**Computed density of states near the Fermi level, mean nearest-neighbour distance and surface energy of films with (100) faces that contain silver**

Calculated density of states near the Fermi level, mean nearest-neighbour distance and surface energy are given here for 7 films with (100) faces that contain silver. The method is PBE, and the program is Quantum ESPRESSO.

| crystal | crystal structure | film | DOS within 0.2 eV of the Fermi level (states/eV per atom) | mean nearest-neighbour distance (Å) | surface energy (J/m²) |
|---|---|---|---|---|---|
| AlAg(100) | P2/m | 3.7 Å | 0.31 | 2.67 | 0.9 |
| Ag3Pd(100) | Pnnm | 5.0 Å | 0.35 | 2.81 | 0.9 |
| Al2CuAg(100) | Imm2 | 8.7 Å | 0.40 | 2.59 | 0.9 |
| CuAgAu2Sn2(100) | Immm | 6.0 Å | 0.42 | 2.73 | 0.7 |
| BaAgRhAs2(100) | I-4m2 | 6.7 Å | 0.46 | 2.66 | 0.5 |
| In4NiAg(100) | I422 | 13.6 Å | 0.49 | 2.73 | 0.5 |
| Ag3Sn(100) | Pmmn | 4.9 Å | 0.54 | 2.99 | 0.6 |

Of the crystals in the table, Ag3Sn(100) has the highest density of states near the Fermi level, at 0.54 states/eV per atom. The lowest density of states near the Fermi level belongs to AlAg(100), at 0.31 states/eV per atom. Crystals with a higher density of states near the Fermi level mostly have a lower surface energy. The rule has exceptions. Compare Ag3Sn(100) with BaAgRhAs2(100). The density of states near the Fermi level of Ag3Sn(100) is higher: 0.54 states/eV per atom against 0.46 states/eV per atom. The surface energy of Ag3Sn(100) is higher: 0.6 J/m² against 0.5 J/m².